Using PBEsol in GPAW 26.7.0, we calculate the distance to the site's neighbours and change in volume per atom for each of 12 point defects in crystals that contain silicon. The table shows the values.

| crystal | crystal structure | defect | mean distance to neighbours (Å) | change in volume (%) |
|---|---|---|---|---|
| Si3Ge2SnC2 | Pmm2 | 12.5% Bi, +3% biaxial strain in the (001) plane | 2.69 | 2.488 |
| SiC | wurtzite | Al-doped, cell of 36 atoms | 1.99 | 0.902 |
| Nb4SiC3 | P6_3/mmc | 16.7% Sb | 2.81 | 1.328 |
| TiSiC2 | P6_3mc | Nb-doped, cell of 32 atoms | 2.03 | 0.521 |
| Si7Ge5 | R3 | 7.14% P | 2.37 | -0.314 |
| Si7Ge | R-3m | 25% As, +0.8% biaxial strain in the (0001) plane | 2.58 | 0.191 |
| Si3N4 | I-43d | 16.7% In | 2.02 | 9.908 |
| SiGe2 | F222 | 25% As, −1% biaxial strain in the (110) plane | 2.42 | 2.004 |
| Si3Ge13 | P3m1 | 7.69% As | 2.45 | 0.835 |
| Si3Ge5 | R3m | P-doped, cell of 32 atoms | 2.43 | -0.121 |
| SiGe3 | P3m1 | Al-doped, cell of 32 atoms | 2.45 | 0.527 |
| BaSi2 | P4_332 | 12.5% Ga | 2.51 | 1.625 |

The distance to the site's neighbours ranges from 1.99 Å for Al-doped SiC to 2.81 Å for Nb4SiC3 with 16.7% Sb. Sorting by distance to the site's neighbours leaves the change in volume per atom without a clear pattern.